# Calculated values: ionisation energy and electron affinity of sheets that contain selenium

For 14 sheets that contain selenium, the ionisation energy and electron affinity given below were calculated with optB86b-vdW using VASP 6.6.1. A relaxation with PBE+D3(BJ) preceded these calculations and supplied the crystal structures.

| crystal | form | ionisation energy (eV) | electron affinity (eV) |
|---|---|---|---|
| GeSn3Se8 | single layer | 6.00 | 5.60 |
| Ga2TeSe | 2 layers | 5.51 | 4.51 |
| W2SeS3 | 2 layers | 5.64 | 4.29 |
| BiSbTeSe2 | single layer | 5.73 | 4.82 |
| WSeS | 2 layers | 5.21 | 3.95 |
| Mo2Se3S | 2 layers | 5.56 | 4.42 |
| Bi4Te2Se3S | 2 layers | 5.40 | 5.00 |
| GaInSe2 | 2 layers | 5.69 | 4.56 |
| Hf2TiSe6 | single layer | 5.40 | 5.36 |
| HfSe2 | turned 180°, Se over Hf | 6.23 | 5.72 |
| Zr2Se3S | 2 layers | 5.77 | 5.45 |
| GeSnSe4 | single layer | 5.86 | 5.66 |
| ZrHfSe2S2 | single layer | 5.87 | 5.42 |
| InSe | 2 layers | 5.79 | 4.78 |

Where the ionisation energy is higher, the electron affinity is usually larger too. Take GaInSe2 and Hf2TiSe6. The ionisation energy of GaInSe2 is higher, 5.69 eV against 5.40 eV, but its electron affinity, 4.56 eV, is smaller than that of Hf2TiSe6, 5.36 eV. The tendency is also broken by W2SeS3 and Bi4Te2Se3S, since the higher ionisation energy belongs to W2SeS3 (5.64 eV, against 5.40 eV for Bi4Te2Se3S) while W2SeS3 has the smaller electron affinity (4.29 eV, against 5.00 eV). Among the crystals listed, HfSe2 has the highest ionisation energy, at 6.23 eV, and WSeS the lowest ionisation energy, at 5.21 eV.